Each row gives one of 13 crystals of space group Pmm2, with the longitudinal speed of sound, minimum optical phonon frequency and shear modulus calculated with MACE-MPA-0 in MACE.

| crystal | longitudinal speed of sound (km/s) | min. optical phonon at Γ (cm⁻¹) | shear modulus (GPa) |
|---|---|---|---|
| SrHgPI | 2.72 | 35 | 12.2 |
| Ge2SnPb | 2.78 | 29 | 9.1 |
| MgZnHg2Te4 | 3.06 | 24 | 14.7 |
| Zn6Te2SeS3 | 4.20 | 34 | 22.8 |
| AgIrW2 | 4.66 | 52 | 82.7 |
| NbPt2Mo | 5.00 | 80 | 96.6 |
| CoNi2Cu | 5.78 | 123 | 85.1 |
| MnFe2Co3Ni6 | 6.02 | 109 | 94.8 |
| Al3B3AsP5 | 6.75 | 76 | 40.8 |
| NbCrSiC | 6.90 | 120 | 63.8 |
| B4SbAsP2 | 7.35 | 106 | 66.1 |
| NbVCN | 8.39 | 135 | 113.0 |
| TiNbN2 | 8.79 | 179 | 143.3 |

The minimum optical phonon frequency ranges from 24 cm⁻¹ for MgZnHg2Te4 to 179 cm⁻¹ for TiNbN2. In most cases, a crystal with a higher longitudinal speed of sound also has a higher minimum optical phonon frequency. One exception is B4SbAsP2. It has a higher longitudinal speed of sound than CoNi2Cu, 7.35 km/s against 5.78 km/s, but a lower minimum optical phonon frequency, 106 cm⁻¹ against 123 cm⁻¹. A mean minimum optical phonon frequency of 128 cm⁻¹ holds for the 4 crystals that contain niobium, and one of 65 cm⁻¹ for the others.